We ran PBEsol calculations in GPAW for 8 point defects in crystals that contain titanium. The table gives the resulting change in volume per atom, density of states near the Fermi level and distance to the site's neighbours for each of them.

```
crystal	crystal structure	defect	change in volume (%)	DOS within 0.4 eV of the Fermi level (states/eV per atom)	mean distance to neighbours (Å)
Ti2W2SiC3	P-3m1	25% Nb	1.14	0.38	2.1620
Ti4Co7Ge6	Im-3m	Fe-doped, cell of 34 atoms	-0.10	0.57	2.3647
TiNiSi4	P4/mmm	Pt-doped, cell of 24 atoms	2.33	0.33	2.4608
Ti3Co3SiGe2	P-6	16.7% As	-0.17	0.77	2.5170
Zr2TiPdSi4	Pm	12.5% Ga	0.66	0.56	2.6957
Ti5Si3	P6_3/mcm	8.33% Ge	0.35	0.69	2.7201
TiAl3NiPt	Amm2	25% Mg	0.64	0.52	2.7480
Ti3GeC2	P6_3/mmc	25% Sn	1.98	0.31	3.0056
```

The largest change in volume per atom belongs to Pt-doped TiNiSi4 and the smallest change in volume per atom to Ti3Co3SiGe2 with 16.7% As, with 2.33 % and -0.17 % respectively. There is a general tendency for a higher density of states near the Fermi level to come with a smaller change in volume per atom, with some exceptions. An exception to this trend shows up with Pt-doped TiNiSi4 and Ti3GeC2 with 25% Sn. Although Pt-doped TiNiSi4 has the higher density of states near the Fermi level of the two (0.33 states/eV per atom against 0.31 states/eV per atom), its change in volume per atom is larger, at 2.33 % against 1.98 %.